Minimum optical phonon frequency, lattice parameter a and maximum zone-centre phonon frequency without LO shift in crystals of space group P-4m2 that contain bismuth, calculated values

This entry gives minimum optical phonon frequency, lattice parameter a and maximum zone-centre phonon frequency without LO shift for 10 crystals of space group P-4m2 that contain bismuth. The values come from PBEsol calculations in VASP 6.6.1.

```
crystal     min. optical phonon at Γ (cm⁻¹)  a (Å)  max. phonon at Γ, no LO shift (cm⁻¹)
NbBiO4                              -199.86  3.575                                 578.0
GaTlBi2                               17.70  4.784                                  86.3
InBiSb2                               21.08  4.763                                 156.3
AlInBi2                               30.31  4.628                                 272.3
In2BiAs                               31.25  4.524                                 189.8
Al4Bi3As                              33.09  4.373                                 321.2
AlBiSb2                               33.26  4.516                                 280.9
Ga2BiAs                               42.84  4.232                                 222.9
ZrTiCo2Bi2                            72.30  4.279                                 251.0
GaBiN2                               117.86  3.450                                 519.2
```

- A higher maximum zone-centre phonon frequency without LO shift mostly goes with a smaller lattice parameter a in this table.
- AlBiSb2 goes against this: its maximum zone-centre phonon frequency without LO shift is higher than that of Ga2BiAs (280.9 cm⁻¹ against 222.9 cm⁻¹), yet its lattice parameter a is larger (4.516 Å against 4.232 Å).
- The largest lattice parameter a is that of GaTlBi2, at 4.784 Å. The smallest lattice parameter a is that of GaBiN2, at 3.450 Å.

Negative frequencies in the table are imaginary frequencies. Where one appears, the structure is not stable in this form.